The table contains 8 point defects in crystals that contain titanium. For each crystal it shows the maximum shift of a host atom and outward shift of the neighbours, calculated with CHGNet 0.3.0 in the chgnet package.

| crystal | crystal structure | defect | max. shift of a host atom (Å) | mean outward shift of neighbours (Å) |
|---|---|---|---|---|
| TiAsCl | – | As vacancy, sheet, cell of 35 atoms | 0.2 | 0.2 |
| HfTiO4 | I-4m2 | Ti vacancy, cell of 29 atoms | 0.4 | 0.2 |
| Ba2SrTi3O9 | Pmm2 | Ti vacancy (site 2 of 2), cell of 29 atoms | 0.3 | 0.2 |
| TiMnO3 | R3c | Mn-on-Ti antisite, cell of 40 atoms | 0.2 | 0.1 |
| Ti2MnNiO6 | R3 | Mn vacancy, cell of 39 atoms | 0.1 | 0.1 |
| ZrHfTi2N2 | Cmmm | Zr vacancy, cell of 23 atoms | 0.1 | 0.1 |
| Zr2HfTiSi4 | Pm | Zr-on-Ti antisite, cell of 32 atoms | 0.1 | 0.1 |
| TiVO4 | Cmmm | V-on-Ti antisite, cell of 24 atoms | 0.0 | 0.0 |

The maximum shift of a host atom is largest for the Ti vacancy in HfTiO4, at 0.4 Å, and smallest for the V-on-Ti antisite in TiVO4, at 0.0 Å. When the crystals are compared by maximum shift of a host atom, those with a larger maximum shift of a host atom mostly also have a larger outward shift of the neighbours.